**A table of minimum direct gaps for crystals that contain tantalum**

Below you will find 8 crystals that contain tantalum, together with their minimum direct gaps. These numbers were calculated using VASP and G0W0@PBE. Note for beginners: the structures were not relaxed with the same method. That step was done beforehand with PBE. The mean atomic mass in the table is not a result of the calculations. It follows directly from the chemical formula.

```
crystal           structure  minimum direct gap (eV)  mean atomic mass (u)
TaGaC2               P6_3mc                     1.48                  68.7
LiTaO3     cubic perovskite                     4.38                  47.2
NaLiTa2O6                R3                     4.81                  48.8
Sr2TaAlO6             Fm-3m                     5.35                  47.9
TaAlO4                I-4m2                     4.16                  45.3
Ca2TaBiO6              Pmm2                     3.28                  56.6
YTaO4                 I-4m2                     4.51                  55.6
Na2TaNbO6            P4/mmm                     3.12                  41.6
```

The largest minimum direct gap in this table is that of Sr2TaAlO6, 5.35 eV, while the smallest is that of TaGaC2, 1.48 eV. Knowing the minimum direct gap of a crystal in this table tells us little about its mean atomic mass.

It is worth remembering that not all of these crystals need to be makeable, and calculations of this kind cannot tell us which are. Some exist only on paper.